# Density, mean nearest-neighbour distance and maximum zone-centre phonon frequency without LO shift in crystals of two elements, calculated values

The table holds 8 crystals of two elements. It lists their density, mean nearest-neighbour distance and maximum zone-centre phonon frequency without LO shift. UPET 0.3.1 was used to compute these with PET-OMat-S.

| crystal | density (g/cm³) | mean nearest-neighbour distance (Å) | max. phonon at Γ, no LO shift (cm⁻¹) |
|---|---|---|---|
| Li3Sb (Fm-3m) | 3.368 | 2.84 | 332.60 |
| RuSi2 (fluorite) | 5.705 | 2.46 | 289.80 |
| Ni3P (Cu3Au type) | 8.120 | 2.46 | 308.23 |
| Co7W (Fm-3m) | 10.938 | 2.52 | 270.18 |
| TaCu (P4/nmm) | 13.230 | 2.66 | 198.49 |
| Ta2Nb (P-3m1) | 13.758 | 2.84 | 162.44 |
| W2C (Pbcn) | 16.603 | 2.12 | 709.63 |
| LuPt3 (Cu3Au type) | 18.700 | 2.88 | 159.37 |

The maximum zone-centre phonon frequency without LO shift mostly falls as the mean nearest-neighbour distance grows. A few crystals may break this pattern. An exception: Li3Sb has a mean nearest-neighbour distance of 2.84 Å, above the 2.52 Å of Co7W. Its maximum zone-centre phonon frequency without LO shift, 332.60 cm⁻¹, is higher than the 270.18 cm⁻¹ of Co7W. Of all crystals here, W2C has the highest maximum zone-centre phonon frequency without LO shift. Its value is 709.63 cm⁻¹. The lowest maximum zone-centre phonon frequency without LO shift is that of LuPt3, at 159.37 cm⁻¹.